We calculate the density, band gap and volume per atom of 6 crystals of space group R-3c that contain carbon with PBEsol in VASP 6.6.1, and the following table reports the results. Unlike the other columns, the mean atomic mass requires no calculation, since the formula determines it.

| crystal | density (g/cm³) | band gap (eV) | mean atomic mass (u) | volume per atom (Å³) |
|---|---|---|---|---|
| Zr3C | 6.438 | 0.00 | 71.42 | 18.421 |
| BaCO3 | 3.930 | 4.34 | 39.47 | 16.676 |
| SrCO3 | 3.430 | 4.69 | 29.53 | 14.292 |
| CoCO3 | 4.393 | 0.00 | 23.79 | 8.991 |
| CaCO3 | 2.725 | 5.00 | 20.02 | 12.198 |
| MgCO3 | 3.016 | 4.96 | 16.86 | 9.283 |

As a rule, though not without exception, the crystals with the higher mean atomic mass also show the larger volume per atom. CoCO3 and CaCO3 depart from the trend. With a mean atomic mass of 23.79 u, CoCO3 exceeds CaCO3 (20.02 u), yet the volume per atom of CoCO3, 8.991 Å³, is smaller than that of CaCO3, 12.198 Å³. Among these crystals, Zr3C has the largest volume per atom, 18.421 Å³, and CoCO3 the smallest, 8.991 Å³.